# Poisson's ratio and elastic constant C33 across crystals of space group R3m, calculated values

The Poisson's ratio and elastic constant C33 of 14 crystals of space group R3m are tabulated below. I obtained them from calculations with SevenNet-l3i5, carried out in SevenNet.

| crystal | Poisson's ratio | C33 (GPa) |
|---|---|---|
| Ge2SnPb | 0.3900 | 68.1 |
| GaCdSbSe | 0.3167 | 70.1 |
| Al3InSb3As | 0.3386 | 81.0 |
| SiGeSn2 | 0.3525 | 101.2 |
| MgRuN2 | 0.4244 | 173.1 |
| MgSc2O4 | 0.3222 | 190.8 |
| Mg2Zn3O5 | 0.3495 | 216.8 |
| MgGaInO4 | 0.3274 | 218.7 |
| Co2Ni2RuSi10 | 0.4225 | 229.1 |
| Mg3AlGaO6 | 0.3564 | 255.0 |
| ZrSiC2 | 0.3482 | 268.9 |
| Ti3TaCo8 | 0.3419 | 304.5 |
| Y2Sc2GaN5 | 0.2890 | 343.8 |
| TiWN | 0.3856 | 365.2 |

Comparing elastic constant C33 with Poisson's ratio across these crystals gives no recognisable trend.